The table lists the electron affinity, band gap and ionisation energy of 7 films that contain gallium, calculated with rSCAN in GPAW. All structures used here had first been relaxed with r2SCAN.

```
crystal         crystal structure                    film  electron affinity (eV)  band gap (eV)  ionisation energy (eV)
GaAlN2(001)                     –  8 Å, Ga at the surface                     3.1          1.280                   4.428
SrGaSiH(11-20)               P3m1                   4.2 Å                     3.2          0.798                   3.982
GaAlP2(11-20)                P3m1                   7.7 Å                     3.9          2.133                   6.019
GaIn2P3(010)                 Imm2                  18.2 Å                     4.0          1.385                   5.347
AgGaS2(110)                 I-42d                  12.0 Å                     4.3          2.038                   6.301
AlGa3As3P(010)                 Cm                   9.9 Å                     4.3          1.140                   5.450
GaP(110)              zinc blende                  13.6 Å                     4.4          1.263                   5.644
```

Crystals with a larger band gap tend to have a higher ionisation energy as well, though not without exception. GaAlN2(001) and AlGa3As3P(010) go against this tendency: GaAlN2(001) has the larger band gap of the two (1.280 eV against 1.140 eV), yet its ionisation energy, 4.428 eV, is lower than that of AlGa3As3P(010), 5.450 eV. Similar band gaps, 1.280 eV and 1.263 eV, go with clearly different ionisation energies in GaAlN2(001) and GaP(110): 4.428 eV and 5.644 eV.